## Crystals of three elements: formation energy, density and net spin moment per atom

Listed are 15 crystals of three elements with their formation energy, density and net spin moment per atom, as calculated with PBEsol in VASP.

| crystal | formation energy (eV/atom) | density (g/cm³) | net moment per atom (μB) |
|---|---|---|---|
| BaNiF4 (Cmc2_1) | -2.795 | 5.279 | 0.333 |
| V2SeO2 (I4_1md) | -1.523 | 4.934 | 0.476 |
| Th2MnN3 (Immm) | -1.521 | 11.161 | 0.000 |
| VSeO (Cmmm) | -1.447 | 5.795 | 0.332 |
| Zn3CuO4 (P3m1) | -1.209 | 5.745 | 0.040 |
| Rb4CrS4 (P-43m) | -0.936 | 3.116 | 0.222 |
| PrNi2Si3 (P6/mmm) | -0.710 | 6.684 | 0.356 |
| ZrVGe2 (P4/mmm) | -0.256 | 6.719 | 0.135 |
| GdCo3Ni2 (P6/mmm) | -0.155 | 9.492 | 1.943 |
| NiRuGe (P4/nmm) | -0.138 | 10.015 | 0.205 |
| Mn5FeGe2 (Amm2) | -0.114 | 8.612 | 1.149 |
| Fe3NiPt (P4mm) | -0.041 | 11.656 | 1.794 |
| Fe3Co2Pd7 (P-4m2) | -0.032 | 10.736 | 1.267 |
| CoNi2Pt2 (R3m) | -0.006 | 14.954 | 0.726 |
| Mn2Fe5Ni (Amm2) | 0.107 | 8.648 | 1.652 |

Crystals with a higher formation energy generally have a higher density. Although the formation energy of ZrVGe2 is higher than that of Th2MnN3 (-0.256 eV/atom against -1.521 eV/atom), its density is lower (6.719 g/cm³ against 11.161 g/cm³). A second deviation occurs between Mn2Fe5Ni and Fe3NiPt, where the higher formation energy belongs to Mn2Fe5Ni (0.107 eV/atom against -0.041 eV/atom) but the density of Mn2Fe5Ni, 8.648 g/cm³, is lower than that of Fe3NiPt, 11.656 g/cm³. The formation energy of V2SeO2 (-1.523 eV/atom) is close to that of Th2MnN3 (-1.521 eV/atom), while the density is 4.934 g/cm³ and 11.161 g/cm³ respectively. Rb4CrS4 has the lowest density (3.116 g/cm³), and CoNi2Pt2 the highest (14.954 g/cm³).